**Crystals that contain tellurium: densities of states near the Fermi level**

Given below are densities of states near the Fermi level of 11 crystals that contain tellurium, as calculated with r2SCAN using VASP 6.6.1. Relaxation of the structures was done earlier, with PBE, a different method. Mean atomic masses are taken from the formulas, not from the calculations.

| crystal | structure | DOS within 0.2 eV of the Fermi level (states/eV per atom) | mean atomic mass (u) |
|---|---|---|---|
| Cu3TeC | Amm2 | 0.47 | 66.05 |
| ZnCoTeO | R3m | 0.42 | 66.98 |
| LaTiTeO2 | P4/mmm | 0.36 | 69.28 |
| Y2PTe2Se | P-3m1 | 1.16 | 90.49 |
| InAgTeO | P3m1 | 0.40 | 91.57 |
| FeTe | NiAs type | 0.84 | 91.72 |
| MnCoTe2 | P-3m1 | 0.26 | 92.27 |
| WTeSe6 | R-3 | 0.56 | 98.16 |
| CdSnTeSe | C2 | 0.18 | 109.42 |
| TiMoSnTe6 | Cm | 0.48 | 114.24 |
| Hg2TeSe | R-3m | 0.57 | 151.94 |

Of all entries, Y2PTe2Se has the highest density of states near the Fermi level (1.16 states/eV per atom) and CdSnTeSe the lowest (0.18 states/eV per atom). No consistent trend links the density of states near the Fermi level to the mean atomic mass across these crystals. WTeSe6 and Hg2TeSe have nearly the same density of states near the Fermi level (0.56 states/eV per atom and 0.57 states/eV per atom), but their mean atomic mass differs clearly: 98.16 u against 151.94 u.

It is not shown by calculations of this kind that all these crystals can be made. Some have only been described on paper.